Computed elastic constant C13 and elastic constant C11 for crystals of two elements

The following table gives calculated elastic constant C13 and elastic constant C11 for 15 crystals of two elements. The calculations used optB88-vdW and were carried out in SIESTA.

```
crystal            C13 (GPa)  C11 (GPa)
SrSi2 (I4/mmm)          −2.0         48
SrC2 (I4/mmm)           14.4         90
IrO2 (rutile)          195.9        299
TaTe4 (P4/mcc)          13.3         73
HgTe (wurtzite)         32.2         57
WTe2 (P6_3/mmc)         24.0        144
NbP (I4_1md)           124.6        323
SnS2 (P6_3mc)           17.2        114
Na2Zn (I4/mcm)          12.0         32
SiO2 (P4_2/mnm)        168.4        376
PtSe2 (CdI2 type)       25.8        144
SnO (P4/nmm)            14.4         85
CdS (wurtzite)          42.4         80
PbO (P4/nmm)            17.4         61
TiO2 (P4_2/mnm)        155.1        261
```

The highest elastic constant C13 in the table belongs to IrO2, and the lowest elastic constant C13 belongs to SrSi2. Sorting by elastic constant C11 and by elastic constant C13 gives broadly similar orders, since crystals with a higher elastic constant C11 tend to have a higher elastic constant C13. SrC2 and HgTe go against this tendency. The elastic constant C11 of SrC2 (90 GPa) is higher than that of HgTe (57 GPa), yet its elastic constant C13 (14.4 GPa) is lower than the elastic constant C13 of HgTe (32.2 GPa). The mean elastic constant C13 is 110.2 GPa among the 5 crystals that contain oxygen and 30.4 GPa among those that do not.